The values of volume per atom, formation energy and elastic constant C12 shown here for 12 crystals that contain silver come from PET-OMAD-S calculations carried out in UPET.

```json
[
  {"crystal": "AlCu2Ag (R3m)", "volume per atom (Å³)": 13.4, "formation energy (eV/atom)": -0.095, "C12 (GPa)": 99},
  {"crystal": "MgZnAgSn (F-43m)", "volume per atom (Å³)": 19.1, "formation energy (eV/atom)": -0.025, "C12 (GPa)": 76},
  {"crystal": "Al4Cu11Ag (P-4m2)", "volume per atom (Å³)": 12.3, "formation energy (eV/atom)": -0.172, "C12 (GPa)": 119},
  {"crystal": "NbAgSi2 (P4/nmm)", "volume per atom (Å³)": 15.3, "formation energy (eV/atom)": -0.314, "C12 (GPa)": 166},
  {"crystal": "In2Ag3Au3 (P-6m2)", "volume per atom (Å³)": 17.8, "formation energy (eV/atom)": -0.104, "C12 (GPa)": 99},
  {"crystal": "Ag3Pb3AsP2 (P-6)", "volume per atom (Å³)": 21.2, "formation energy (eV/atom)": 0.076, "C12 (GPa)": 61},
  {"crystal": "InAgAu (half-Heusler)", "volume per atom (Å³)": 21.7, "formation energy (eV/atom)": -0.041, "C12 (GPa)": 83},
  {"crystal": "TiAgPtRu (F-43m)", "volume per atom (Å³)": 15.0, "formation energy (eV/atom)": -0.199, "C12 (GPa)": 202},
  {"crystal": "CuAgAu (I4mm)", "volume per atom (Å³)": 15.0, "formation energy (eV/atom)": -0.005, "C12 (GPa)": 101},
  {"crystal": "AgSbSeS (R3m)", "volume per atom (Å³)": 21.5, "formation energy (eV/atom)": -0.183, "C12 (GPa)": 58},
  {"crystal": "Ag3Pt (P6_3/mmc)", "volume per atom (Å³)": 16.1, "formation energy (eV/atom)": 0.036, "C12 (GPa)": 120},
  {"crystal": "TiAlAgIr (F-43m)", "volume per atom (Å³)": 14.9, "formation energy (eV/atom)": -0.517, "C12 (GPa)": 165}
]
```

Of all the entries, TiAgPtRu comes out with the highest elastic constant C12 (202 GPa) and AgSbSeS with the lowest elastic constant C12 (58 GPa). A larger volume per atom tends to go with a lower elastic constant C12, although not in every case. One exception is NbAgSi2 against AlCu2Ag: NbAgSi2 has the larger volume per atom (15.3 Å³ against 13.4 Å³), yet its elastic constant C12 is higher, at 166 GPa compared with 99 GPa. Likewise, TiAgPtRu and Al4Cu11Ag do not follow the trend. The volume per atom of TiAgPtRu is larger, at 15.0 Å³ against 12.3 Å³ for Al4Cu11Ag, yet the elastic constant C12 of TiAgPtRu, 202 GPa, is higher than that of Al4Cu11Ag, 119 GPa. It should be kept in mind that this sort of calculation does not establish whether the crystals can be made, and some are purely hypothetical.